**Table of crystals that contain molybdenum with their computed Young's modulus and longitudinal speed of sound**

Let's start with the table. It holds the Young's modulus and longitudinal speed of sound of 10 crystals that contain molybdenum, all computed with PBEsol in the unnamed code.

<table>
<tr><th>crystal</th><th>Young's modulus (GPa)</th><th>longitudinal speed of sound (km/s)</th></tr>
<tr><td>Ni2Mo (Immm)</td><td>282.86</td><td>6.37</td></tr>
<tr><td>TiMoSiC (P6_3mc)</td><td>306.16</td><td>7.80</td></tr>
<tr><td>PtIrMo6 (Pm-3)</td><td>269.66</td><td>5.71</td></tr>
<tr><td>MoSiGe (F222)</td><td>261.18</td><td>6.54</td></tr>
<tr><td>CoMo2 (I4/mcm)</td><td>314.21</td><td>6.60</td></tr>
<tr><td>HfNb2Mo3N6 (P-62m)</td><td>501.46</td><td>7.89</td></tr>
<tr><td>AgPtW3Mo3 (Pmmm)</td><td>314.30</td><td>5.35</td></tr>
<tr><td>Ta2MoN3 (P-6)</td><td>367.49</td><td>6.35</td></tr>
<tr><td>Ti2WMoSi4 (Pmm2)</td><td>237.61</td><td>6.60</td></tr>
<tr><td>MoAs (NiAs type)</td><td>297.24</td><td>6.32</td></tr>
</table>

The longitudinal speed of sound is highest for HfNb2Mo3N6 (7.89 km/s) and lowest for AgPtW3Mo3 (5.35 km/s). The Young's modulus and the longitudinal speed of sound seem unrelated for these crystals, at least in any way the table makes clear. Keep in mind that a calculation of this kind cannot show whether each of these crystals can actually be made. Some of them exist only on paper.